# Change in volume per atom and distance to the site's neighbours for a set of point defects in crystals that contain tellurium

For 9 point defects in crystals that contain tellurium we tabulate the change in volume per atom and distance to the site's neighbours. These are computed results, obtained with rVV10 using the unnamed code.

| crystal | crystal structure | defect | change in volume (%) | mean distance to neighbours (Å) |
|---|---|---|---|---|
| WMo3Te6Se2 | P3m1 | 16.7% Al | 1.33 | 2.6970 |
| Mo4Te5S3 | Cm | Se-doped, cell of 24 atoms | 0.80 | 2.5907 |
| SiTe2 | CdI2 type | I-doped, cell of 54 atoms | 0.77 | 3.0867 |
| In2Te3 | R-3m | Ca-doped, cell of 35 atoms | 0.51 | 3.1513 |
| Zr2HfTe2Se2S2 | C2 | Sb-doped, cell of 27 atoms | 0.21 | 2.8832 |
| GeSnBi4Te8 | C2/m | Br-doped, cell of 28 atoms | 0.20 | 3.1474 |
| SnSb2Te2Se2 | R3m | 12.5% Pb | 0.12 | 3.0101 |
| Ti2Te2C | I4/mmm | Sb-doped, cell of 25 atoms | -0.19 | 2.8771 |
| HfPtTe2Se2 | P3m1 | Bi-doped, cell of 24 atoms | -0.21 | 2.7819 |

Knowing the distance to the site's neighbours of a crystal here tells us little about its change in volume per atom. The change in volume per atom ranges from -0.21 % for Bi-doped HfPtTe2Se2 up to 1.33 % for WMo3Te6Se2 with 16.7% Al.